**Point defects in crystals that contain oxygen, calculated gap between filled and empty levels, maximum atomic spin moment and outward shift of the neighbours**

Calculated with r2SCAN in VASP: gap between filled and empty levels, maximum atomic spin moment and outward shift of the neighbours for 9 point defects in crystals that contain oxygen.

| crystal | crystal structure | defect | gap between filled and empty levels (eV) | max. spin moment of an atom (μB) | mean outward shift of neighbours (Å) |
|---|---|---|---|---|---|
| K2CaC2O6 | R-3m | C vacancy, cell of 32 atoms | 1.027 | 0.761 | −0.035 |
| HfTiO4 | P2_1/m | Ti vacancy, cell of 23 atoms | 0.675 | 0.771 | −0.007 |
| YClO | P4/nmm | Cl vacancy, cell of 23 atoms | 0.564 | 0.066 | −0.032 |
| CrFeO3 | R-3 | Cr vacancy, cell of 39 atoms | 0.190 | 4.028 | 0.164 |
| RbHf2GaO6 | P4/mmm | Ga-on-Hf antisite, cell of 30 atoms | 0.024 | 0.302 | −0.043 |
| Ca2PbO4 | Pbam | Ca vacancy, cell of 27 atoms | 0.000 | 0.567 | 0.167 |
| SiGeO4 | P2_1/c | Ge vacancy, cell of 35 atoms | 0.000 | 0.603 | 0.086 |
| SnO2 | I4_1/amd | Sn vacancy, cell of 29 atoms | 0.000 | 0.686 | 0.203 |
| MgO | wurtzite | Mg vacancy, cell of 35 atoms | 0.000 | 0.385 | 0.213 |

Outward shift of the neighbours is largest for the Mg vacancy in MgO (0.213 Å) and smallest for the Ga-on-Hf antisite in RbHf2GaO6 (−0.043 Å). On the whole, gap between filled and empty levels runs against outward shift of the neighbours: the larger the outward shift of the neighbours, the smaller the gap between filled and empty levels, with exceptions. One exception: the outward shift of the neighbours of the Ti vacancy in HfTiO4 is larger than that of the Ga-on-Hf antisite in RbHf2GaO6, −0.007 Å against −0.043 Å, yet its gap between filled and empty levels, 0.675 eV, is larger than 0.024 eV.